The table lists the electron affinity, minimum direct gap and ionisation energy of 6 films that contain strontium. All values were calculated with LDA in SIESTA. All calculations start from structures that had been relaxed with PBEsol.

\begin{tabular}{lrrrrr}
\hline
crystal & crystal structure & film & electron affinity (eV) & minimum direct gap (eV) & ionisation energy (eV) \\
\hline
BaSrCuO3(010) & Imm2 & 8.1 Å & 2.66 & 0.6 & 3.3 \\
Sr2ZrHfN4(010) & C2/m & 8.3 Å & 1.93 & 0.3 & 2.3 \\
Sr2ScVO6(100) & I4/m & 11.1 Å & 4.44 & 1.7 & 6.1 \\
BaSrZnAs2(11-20) & P3m1 & 6.6 Å & 2.64 & 1.0 & 3.6 \\
Sr2ZrHfO6(100) & I4/m & 11.5 Å & 2.22 & 3.8 & 6.0 \\
SrHfO3(100) & Pnma & 11.5 Å & 2.18 & 3.8 & 6.0 \\
\hline
\end{tabular}

- Crystals with a higher ionisation energy mostly have a larger minimum direct gap as well. The tendency has exceptions.
- Sr2ScVO6(100) has a higher ionisation energy than Sr2ZrHfO6(100), at 6.1 eV against 6.0 eV. Yet its minimum direct gap is smaller, at 1.7 eV against 3.8 eV.
- Sr2ScVO6(100) and Sr2ZrHfO6(100) are close in ionisation energy: 6.1 eV and 6.0 eV. In minimum direct gap they are far apart: 1.7 eV and 3.8 eV.